Films with (100) faces that contain oxygen: calculated mean nearest-neighbour distance and surface energy

The table contains 15 films with (100) faces that contain oxygen. For each crystal it shows the mean nearest-neighbour distance and surface energy, calculated with SevenNet-l3i5 in SevenNet 0.13.0.

\begin{tabular}{lrrrr}
\hline
crystal & crystal structure & film & mean nearest-neighbour distance (Å) & surface energy (J/m²) \\
\hline
HfO2(100) & P4\_2/nmc & 8.8 Å & 2.06 & 1.404 \\
ZrO2(100) & Pca2\_1 & 5.3 Å & 2.03 & 0.950 \\
Sr2TiSnO6(100) & I4/m & 5.7 Å & 2.03 & 0.833 \\
SrCu2O3(100) & Pmmn & 3.9 Å & 1.99 & 0.794 \\
ZrTiO4(100) & C2/m & 10.3 Å & 1.98 & 1.038 \\
IrO2(100) & rutile & 11.2 Å & 1.96 & 1.730 \\
MgZnO2(100) & Pmn2\_1 & 8.2 Å & 1.95 & 1.099 \\
RuO2(100) & rutile & 11.2 Å & 1.94 & 1.408 \\
TeO3(100) & Pnma & 10.6 Å & 1.91 & 0.950 \\
MgNb2O6(100) & P-42\_1m & 7.1 Å & 1.91 & 0.859 \\
TaNbO5(100) & Pmn2\_1 & 5.8 Å & 1.88 & 0.656 \\
GeO2(100) & rutile & 8.9 Å & 1.87 & 0.787 \\
TiSiO4(100) & Cmmm & 6.2 Å & 1.77 & 0.410 \\
MgSiO3(100) & C2/m & 6.2 Å & 1.73 & 0.124 \\
CdSO4(100) & Pmn2\_1 & 13.1 Å & 1.62 & 0.322 \\
\hline
\end{tabular}

When the crystals are compared by mean nearest-neighbour distance, those with a larger mean nearest-neighbour distance mostly also have a higher surface energy. Compare Sr2TiSnO6(100) and RuO2(100). Sr2TiSnO6(100) has the larger mean nearest-neighbour distance, 2.03 Å against 1.94 Å. Its surface energy, however, is lower: 0.833 J/m² against 1.408 J/m². A further exception is ZrO2(100) compared with IrO2(100). The mean nearest-neighbour distance of ZrO2(100) is larger (2.03 Å versus 1.96 Å), while its surface energy is lower (0.950 J/m² versus 1.730 J/m²). The highest surface energy in the table belongs to IrO2(100) (1.730 J/m²), and the lowest to MgSiO3(100) (0.124 J/m²).